### Computed formation energy and band gap for crystals that contain chlorine

This table lists the formation energy and band gap of 12 crystals that contain chlorine, calculated with r2SCAN in VASP. The mean atomic mass column comes straight from the chemical formula, not from the calculations.

| crystal | formation energy (eV/atom) | mean atomic mass (u) | band gap (eV) |
|---|---|---|---|
| Cs2ScTlCl6 (P4/mmm) | −2.0009 | 72.8 | 0.00 |
| AgCl (CsCl type) | −0.4995 | 71.7 | 1.19 |
| Ni2Sb2PCl (P2_1) | −0.2544 | 71.2 | 0.00 |
| AlTlCl4 (I4/mcm) | −1.4877 | 62.2 | 4.14 |
| CdCl2 (Pnnm) | −1.3260 | 61.1 | 3.32 |
| GaSnCl5 (Immm) | −1.0690 | 52.2 | 1.59 |
| Li6VBr7Cl (I4mm) | −1.7897 | 45.8 | 2.40 |
| LaCN2Cl (P2_1/m) | −1.5216 | 42.9 | 3.73 |
| CsClO4 (F-43m) | −0.7429 | 38.7 | 6.32 |
| CaClF (P6_3/mmc) | −3.4435 | 31.5 | 6.24 |
| Li8ICl7 (Fm-3m) | −1.9717 | 26.9 | 5.85 |
| Na2ClF (P4/mmm) | −2.3930 | 25.1 | 6.20 |

There is a general tendency here: the mean atomic mass is mostly lower where the band gap is larger. Not every pair fits. The band gap of AlTlCl4 is larger than that of Li6VBr7Cl (4.14 eV against 2.40 eV), and still the mean atomic mass of AlTlCl4 is higher (62.2 u against 45.8 u).